Below are the maximum zone-centre phonon frequency without LO shift, density and band gap of 10 crystals of space group P2_1/c that contain oxygen. Every value was computed with PBEsol using the unnamed plane-wave code.

```
crystal	max. phonon at Γ, no LO shift (cm⁻¹)	density (g/cm³)	band gap (eV)
MgAlPO5	1154.8	2.70	5.08
Na2Be2O3	821.5	2.96	4.33
GeO2	1015.2	4.08	3.08
ScAl2BiO6	820.4	5.65	1.81
La2ScAlO6	704.4	6.21	4.27
LiTaO3	919.9	6.51	4.01
La2ScGaO6	673.4	6.54	4.29
La2ScInO6	628.5	6.57	4.20
ZrHfO4	777.6	7.33	3.71
HfTiPb2O6	806.6	9.51	1.36
```

The maximum zone-centre phonon frequency without LO shift is highest for MgAlPO5 and lowest for La2ScInO6, at 1154.8 cm⁻¹ and 628.5 cm⁻¹ respectively. Crystals with a higher density mostly show a lower maximum zone-centre phonon frequency without LO shift, with some exceptions. Comparing HfTiPb2O6 and La2ScGaO6 shows an exception. The density is higher for HfTiPb2O6 (9.51 g/cm³) than for La2ScGaO6 (6.54 g/cm³). The maximum zone-centre phonon frequency without LO shift, however, is higher for HfTiPb2O6 (806.6 cm⁻¹) than for La2ScGaO6 (673.4 cm⁻¹). Taking only the 3 crystals that contain lanthanum, the mean maximum zone-centre phonon frequency without LO shift is 668.8 cm⁻¹. For the others it is 902.3 cm⁻¹. LiTaO3 and La2ScInO6 have almost the same density (6.51 g/cm³ and 6.57 g/cm³), but their maximum zone-centre phonon frequency without LO shift differs clearly: 919.9 cm⁻¹ against 628.5 cm⁻¹.

Some of these crystals exist only on paper, and calculations like these do not show which of them can be made.